The table lists the band gap, shear modulus and density of 18 crystals of space group R-3m, calculated with HSE06 in the unnamed code.

\begin{tabular}{lrrr}
\hline
crystal & band gap (eV) & shear modulus (GPa) & density (g/cm³) \\
\hline
HfZn3Al3 & 0.0 & 55 & 5.90 \\
Ta2Al3Co & 0.0 & 112 & 9.59 \\
Ta5Nb & 0.0 & 63 & 14.91 \\
ZrTaC2 & 0.0 & 218 & 10.38 \\
Ti3N2 & 0.0 & 159 & 5.20 \\
Ti3Co4Pt & 0.0 & 81 & 9.57 \\
LuSiO & 1.3 & 73 & 7.42 \\
Sc4GaN5 & 1.4 & 140 & 4.87 \\
MgSn3C4N8 & 1.4 & 26 & 3.77 \\
AlGaAu2O4 & 1.4 & 70 & 9.95 \\
CuBiO2 & 1.7 & 24 & 7.36 \\
InCuO2 & 1.7 & 41 & 6.37 \\
GaAgO2 & 2.0 & 49 & 7.23 \\
MgHgO2 & 3.3 & 31 & 7.94 \\
CaHgO2 & 3.9 & 20 & 6.48 \\
YCuO2 & 3.9 & 39 & 5.00 \\
Ca2AuBrO2 & 4.1 & 24 & 5.38 \\
Ca3MgC4N8 & 4.8 & 26 & 2.32 \\
\hline
\end{tabular}

The shear modulus and the band gap tend to move in opposite directions, a higher shear modulus usually being accompanied by a smaller band gap. One departure from this is found for Sc4GaN5 compared with HfZn3Al3. The shear modulus is higher for Sc4GaN5 (140 GPa against 55 GPa), but the band gap is larger (1.4 eV against 0.0 eV). Likewise, the tendency is not followed by GaAgO2 and MgSn3C4N8. A higher shear modulus is found for GaAgO2 than for MgSn3C4N8 (49 GPa and 26 GPa, respectively), while the band gap of GaAgO2, at 2.0 eV, is larger than that of MgSn3C4N8, at 1.4 eV.